The table lists the volume per atom and density of 13 crystals of space group Cm that contain silicon, which we calculate with PBE in GPAW 26.7.0.

| crystal | volume per atom (Å³) | density (g/cm³) |
|---|---|---|
| SiSnPb | 32.370 | 6.05 |
| Si8Ge3Sn | 22.366 | 3.47 |
| Si10SnC | 19.590 | 2.91 |
| Sr2ZnPdSi6 | 19.197 | 4.46 |
| Zr4Ti2NbMoSi8 | 16.325 | 5.56 |
| NbMoSi2Ge2 | 15.058 | 7.17 |
| Si5GeSnC3 | 14.708 | 4.15 |
| WMoSi2Ge2 | 14.514 | 9.18 |
| SiGe2C2 | 14.070 | 4.66 |
| Zr2Si2SO7 | 12.741 | 4.16 |
| SiGe2C3 | 11.929 | 4.86 |
| Si3GeC4 | 11.377 | 3.74 |
| HfTiSi8C10 | 11.331 | 4.18 |

SiSnPb shows the largest volume per atom in the table (32.370 Å³), while HfTiSi8C10 shows the smallest (11.331 Å³). Across the table, the volume per atom gives no clear guide to the density.

The density equals the mean atomic mass divided by the volume per atom. With the mass in u and the volume in Å³, multiplying by 1.6605 gives g/cm³. Si5GeSnC3 and WMoSi2Ge2 have nearly the same volume per atom (14.708 Å³ and 14.514 Å³) but clearly different values of the density (4.15 g/cm³ and 9.18 g/cm³). Splitting the table, we find a mean volume per atom of 22.258 Å³ for the 4 crystals that contain tin and of 14.060 Å³ for all others. Measured volumes are usually a little smaller than those from PBE, and measured densities correspondingly a little higher.